## Table of point defects in crystals that contain gallium with defect formation energy, outward shift of the neighbours and maximum shift of a host atom

The table holds 13 point defects in crystals that contain gallium. It lists their defect formation energy, outward shift of the neighbours and maximum shift of a host atom. SevenNet was used to compute these with SevenNet-l3i5+D3(BJ).

| crystal | crystal structure | defect | defect formation energy (eV) | mean outward shift of neighbours (Å) | max. shift of a host atom (Å) |
|---|---|---|---|---|---|
| AlGa6As7 | R3m | Al-on-Ga antisite (site 1 of 6), cell of 42 atoms | −0.3 | 0.0 | 0.01 |
| Sc3Al2GaN6 | R3 | N vacancy (site 2 of 4), cell of 23 atoms | 4.4 | 0.0 | 0.04 |
| Al2Ga5InN8 | I-4m2 | Al-on-Ga antisite (site 1 of 2), cell of 32 atoms | −1.8 | −0.1 | 0.05 |
| Ga6As5P | P3m1 | P-on-As antisite (site 1 of 5), cell of 36 atoms | −0.2 | −0.1 | 0.09 |
| GaInSeS | P-6m2 | In-on-Ga antisite, cell of 32 atoms | 0.3 | 0.1 | 0.16 |
| GaAlN2 | P3m1 | Ga vacancy (site 2 of 2), cell of 31 atoms | 7.6 | 0.2 | 0.18 |
| GaIn3TeSe3 | P3m1 | Se vacancy (site 3 of 3), cell of 31 atoms | 2.1 | −0.2 | 0.19 |
| GaIn5Sb2P4 | C222 | In-on-P antisite, cell of 24 atoms | 1.5 | 0.2 | 0.22 |
| Cs2LiGaF6 | P-3m1 | F vacancy, cell of 29 atoms | 5.1 | 0.1 | 0.23 |
| MgGa2O4 | spinel | Ga vacancy, cell of 27 atoms | 9.2 | 0.2 | 0.24 |
| YGaSe3 | P3m1 | Y vacancy, cell of 34 atoms | 7.2 | −0.2 | 0.28 |
| GaAlAs2 | R3m | As vacancy (next to 1 Al and 3 Ga), cell of 27 atoms | 3.0 | −0.4 | 0.36 |
| LaSc2GaO6 | R3 | Sc vacancy (site 1 of 2), cell of 39 atoms | 11.5 | 0.1 | 0.46 |

Crystals with a higher defect formation energy mostly have a larger maximum shift of a host atom as well. This is a tendency, not a strict rule. Compare the Ga vacancy in GaAlN2 with the As vacancy in GaAlAs2. The defect formation energy is higher for the Ga vacancy in GaAlN2, at 7.6 eV against 3.0 eV. The maximum shift of a host atom of the Ga vacancy in GaAlN2, 0.18 Å, is nevertheless smaller than that of the As vacancy in GaAlAs2, 0.36 Å. Another exception follows from the N vacancy in Sc3Al2GaN6 and the In-on-Ga antisite in GaInSeS. For the N vacancy in Sc3Al2GaN6, the defect formation energy is 4.4 eV. For the In-on-Ga antisite in GaInSeS, it is 0.3 eV. So the N vacancy in Sc3Al2GaN6 has the higher defect formation energy. The maximum shift of a host atom of the N vacancy in Sc3Al2GaN6, however, is smaller: 0.04 Å against 0.16 Å.

All defects here carry no charge. The energies refer to exchange of atoms with the pure elements.